**Calculated formation energy and longitudinal speed of sound, crystals that contain aluminium**

The table lists formation energy and longitudinal speed of sound for 9 crystals that contain aluminium. We compute all values with LDA in VASP.

```json
[
  {"crystal": "Ti2AlMo (Heusler)", "formation energy (eV/atom)": -0.3292, "longitudinal speed of sound (km/s)": 6.2},
  {"crystal": "Al2SbAs (P-4m2)", "formation energy (eV/atom)": -0.2669, "longitudinal speed of sound (km/s)": 5.2},
  {"crystal": "Al5GaN6 (P31m)", "formation energy (eV/atom)": -1.5863, "longitudinal speed of sound (km/s)": 9.8},
  {"crystal": "AlGa2InO6 (R3)", "formation energy (eV/atom)": -2.4500, "longitudinal speed of sound (km/s)": 7.4},
  {"crystal": "AlInO3 (R32)", "formation energy (eV/atom)": -2.6250, "longitudinal speed of sound (km/s)": 7.5},
  {"crystal": "Al3Ni4Ge (Im-3m)", "formation energy (eV/atom)": -0.5875, "longitudinal speed of sound (km/s)": 6.3},
  {"crystal": "Al2Ga2InAs5 (Imm2)", "formation energy (eV/atom)": -0.3417, "longitudinal speed of sound (km/s)": 5.0},
  {"crystal": "NaAlGe (half-Heusler)", "formation energy (eV/atom)": -0.0850, "longitudinal speed of sound (km/s)": 5.5},
  {"crystal": "Al2PN (P3m1)", "formation energy (eV/atom)": -0.8398, "longitudinal speed of sound (km/s)": 8.4}
]
```

For the formation energy, NaAlGe leads the table with -0.0850 eV/atom, and AlInO3 comes last with -2.6250 eV/atom. The longitudinal speed of sound and the formation energy tend to move in opposite directions: a higher longitudinal speed of sound usually comes with a lower formation energy. Compare Al5GaN6 with AlInO3: the longitudinal speed of sound of Al5GaN6 is higher (9.8 km/s against 7.5 km/s), and still its formation energy is higher, at -1.5863 eV/atom against -2.6250 eV/atom. For the 3 entries that contain indium, the mean formation energy comes to -1.8056 eV/atom. The other entries give -0.6158 eV/atom.